### Outward shift of the neighbours, defect formation energy and maximum shift of a host atom of point defects in crystals that contain silicon

I ran PBEsol calculations in VASP for 12 point defects in crystals that contain silicon. The table gives their outward shift of the neighbours, defect formation energy and maximum shift of a host atom.

```
crystal	crystal structure	defect	mean outward shift of neighbours (Å)	defect formation energy (eV)	max. shift of a host atom (Å)
Si4SnC5	P3m1	Si vacancy (site 2 of 4), cell of 29 atoms	0.32	7.5	0.368
CaMgSi	Pnma	Mg-on-Ca antisite, cell of 24 atoms	-0.03	1.1	0.069
W2Si3Ge	P2/m	Si-on-Ge antisite, cell of 24 atoms	-0.02	-0.7	0.028
Si5Ge6C	P3m1	Si vacancy (site 5 of 5), cell of 35 atoms	-0.43	2.8	0.501
WMo2Si6	C222	Si vacancy (next to 2 Mo, 5 Si and 3 W), cell of 35 atoms	-0.06	1.6	0.183
ZrSiC2	P3m1	Zr vacancy (site 1 of 3), cell of 35 atoms	-0.15	7.1	0.264
Si3SnC4	P3m1	Sn vacancy, cell of 31 atoms	-0.01	4.4	0.164
MnNi2Si	Heusler	Mn vacancy, cell of 31 atoms	-0.10	0.4	0.104
Si2GeN4	Pm	Ge-on-Si antisite (site 3 of 4), cell of 28 atoms	0.07	2.3	0.079
Si2N2O	Cmc2_1	O vacancy, cell of 29 atoms	-0.25	5.6	0.259
Hf4Ni4Si3Pb	P-43m	Ni-on-Hf antisite (site 2 of 2), cell of 24 atoms	-0.02	3.9	0.122
TiIrSi	Pnma	Si-on-Ti antisite, cell of 24 atoms	0.01	3.1	0.260
```

The Si vacancy in Si5Ge6C comes out with the largest maximum shift of a host atom, 0.501 Å. At the other end is the Si-on-Ge antisite in W2Si3Ge, with 0.028 Å. Crystals with a larger maximum shift of a host atom mostly have a higher defect formation energy as well. It is a tendency, not a strict rule.

Against this, the Si vacancy in Si5Ge6C has a larger maximum shift of a host atom than the O vacancy in Si2N2O (0.501 Å against 0.259 Å). Its defect formation energy, 2.8 eV, is lower than that of the O vacancy in Si2N2O, 5.6 eV. A further case is the Si vacancy in WMo2Si6 next to the Ni-on-Hf antisite in Hf4Ni4Si3Pb. The maximum shift of a host atom is 0.183 Å for the Si vacancy in WMo2Si6 and 0.122 Å for the Ni-on-Hf antisite in Hf4Ni4Si3Pb, which makes it larger for the Si vacancy in WMo2Si6. The defect formation energy of the Si vacancy in WMo2Si6, at 1.6 eV, is still lower than that of the Ni-on-Hf antisite in Hf4Ni4Si3Pb, at 3.9 eV. Averaged over the 4 crystals that contain carbon, the maximum shift of a host atom is 0.324 Å. For the rest it is 0.138 Å. The defects carry no charge. Their energies count atoms as exchanged with the pure elements.